Here we look at 8 films that contain zinc. For each one, PBE calculations in VASP gave the mean nearest-neighbour distance and density of states near the Fermi level shown in the table.

```
crystal	crystal structure	film	mean nearest-neighbour distance (Å)	DOS within 0.2 eV of the Fermi level (states/eV per atom)
Zn3Ag2(10-10)	–	12 Å, Ag at the surface	2.6558	0.292
ZnAuPd2(101)	–	9 Å, Au at the surface	2.6137	0.308
Mg4ZnPd(100)	C2/m	15.2 Å	2.7685	0.313
Zn3Ga2(10-10)	–	12 Å, Ga at the surface	2.6558	0.353
Mg3Zn5Cd2(100)	–	8 Å, Cd at the surface	2.7653	0.407
ZnPtSn2(10-10)	P-3m1	15.2 Å	2.6764	0.424
Mg2Zn(10-10)	P-62m	4.6 Å	2.8125	0.561
ScZnPt6(111)	–	9 Å, Zn at the surface	2.7742	0.880
```

- The highest density of states near the Fermi level in the table belongs to ScZnPt6(111) (0.880 states/eV per atom), the lowest to Zn3Ag2(10-10) (0.292 states/eV per atom).
- Crystals with a larger mean nearest-neighbour distance mostly have a higher density of states near the Fermi level as well.
- Not every pair follows this. For Mg4ZnPd(100) and ZnPtSn2(10-10) the mean nearest-neighbour distance is 2.7685 Å and 2.6764 Å, and the density of states near the Fermi level is 0.313 states/eV per atom and 0.424 states/eV per atom, so Mg4ZnPd(100) has the larger mean nearest-neighbour distance but the lower density of states near the Fermi level.
- A similar mean nearest-neighbour distance does not mean a similar density of states near the Fermi level. Mg4ZnPd(100) and ScZnPt6(111) have a mean nearest-neighbour distance of 2.7685 Å and 2.7742 Å, but a density of states near the Fermi level of 0.313 states/eV per atom and 0.880 states/eV per atom.